For 12 point defects in crystals that contain magnesium, change in volume per atom and distance to the site's neighbours were calculated with the chgnet package at the CHGNet 0.3.0+D3(BJ) level, and the results are collected below.

| crystal | crystal structure | defect | change in volume (%) | mean distance to neighbours (Å) |
|---|---|---|---|---|
| BaMgF4 | Cmc2_1 | 12.5% Cl | 9.8 | 2.367 |
| MgZn2HgTe4 | P-4m2 | Cu-doped, cell of 32 atoms | -1.1 | 2.557 |
| MgZnSi2O6 | R3 | 12.5% Ga | 2.0 | 1.963 |
| MgTiO3 | R-3 | Cu-doped, cell of 40 atoms | -0.2 | 2.108 |
| Mg3Zn2S5 | I4/mmm | 16.7% Ag | 0.9 | 2.635 |
| MgSiN2 | R3m | C-doped, cell of 28 atoms | 0.6 | 1.888 |
| MgZnO2 | Pmn2_1 | 25% N, +1% biaxial strain in the (001) plane | 0.9 | 2.015 |
| MgZnGe2O6 | R3 | Au-doped, cell of 40 atoms | 2.4 | 2.198 |
| CaMgCl4 | C2/m | O-doped, cell of 36 atoms | -1.8 | 2.002 |
| MgZn3O4 | P3m1 | 16.7% Ag | 3.7 | 2.212 |
| MgVO3 | Cmcm | Bi-doped, cell of 40 atoms | -2.4 | 2.132 |
| MgCd2Te2Se | P3m1 | As-doped, cell of 24 atoms | -1.5 | 2.593 |

Here, distance to the site's neighbours seems unrelated to change in volume per atom. Ranked by change in volume per atom, BaMgF4 with 12.5% Cl stands at the top with 9.8 % and Bi-doped MgVO3 at the bottom with -2.4 %.